I computed minimum direct gaps for 9 crystals that contain oxygen with r2SCANh, using the unnamed code. The results are in the table. All structures had been relaxed with rVV10 first. I took the mean atomic mass from the formula, not from the calculations.

| crystal | minimum direct gap (eV) | mean atomic mass (u) |
|---|---|---|
| Pb2SeO (P-4m2) | 0.74 | 127.34 |
| Pb2SO (P-4m2) | 1.33 | 115.61 |
| TaPb2BiO6 (Pmm2) | 2.55 | 90.03 |
| TaSn2BiO6 (Pmm2) | 2.59 | 72.33 |
| MoO3 (P2_1/c) | 2.70 | 35.99 |
| Sr2TaBiO6 (Pmm2) | 3.19 | 66.12 |
| Ba2TaBiO6 (Pmm2) | 3.23 | 76.06 |
| MoO3 (Pnma) | 3.80 | 35.99 |
| MoO3 (P2_1/m) | 3.81 | 35.99 |

Of all entries, MoO3 (P2_1/m) has the largest minimum direct gap (3.81 eV) and Pb2SeO the smallest (0.74 eV). The minimum direct gap and the mean atomic mass tend to move in opposite directions here. Compare Ba2TaBiO6 and MoO3 (P2_1/c). The minimum direct gap of Ba2TaBiO6 is larger (3.23 eV against 2.70 eV), but its mean atomic mass, 76.06 u, is higher than that of MoO3 (P2_1/c), 35.99 u. Crystals that contain lead (3 of them) show a mean minimum direct gap of 1.54 eV. The others show 3.22 eV.